The table below lists the densities of 10 crystals that contain aluminium, as I calculated them with PBE+D3 in CP2K. I did not calculate the mean atomic mass. It follows directly from the formula of each crystal.

```
crystal,structure,density (g/cm³),mean atomic mass (u)
AlB5N6,P-62m,2.3,13.8
AlBP2,Pmn2_1,2.6,24.9
Al2SeS,R3m,2.9,41.2
AlInP2,P3m1,3.6,50.9
Al2SbAs2P,Cm,3.9,59.4
Al5Ag,P2/m,4.2,40.5
Al2In4SbP5,Pm,4.3,65.8
GaAlAs2,P3m1,4.4,61.6
AlInSbAs,Pm,4.8,84.6
Al2In4As3N3,Pmm2,5.5,65.0
```

In most pairs of crystals, the one with the higher mean atomic mass also has the higher density. The tendency does not hold for AlInP2 and Al5Ag. The mean atomic mass of AlInP2 is higher (50.9 u against 40.5 u), but its density (3.6 g/cm³) is lower than that of Al5Ag (4.2 g/cm³). I find AlInP2 to be less dense than Al5Ag despite its heavier atoms. Each atom occupies more space (23.18 Å³ against 16.17 Å³), and that accounts for the difference. The crystals Al2SeS and Al5Ag have nearly the same mean atomic mass (41.2 u and 40.5 u), but their density differs clearly: 2.9 g/cm³ against 4.2 g/cm³. In this table the highest density belongs to Al2In4As3N3, with 5.5 g/cm³, and the lowest density to AlB5N6, with 2.3 g/cm³. For the crystals that contain arsenic, 4 in all, the density averages 4.7 g/cm³, while the others average 3.3 g/cm³.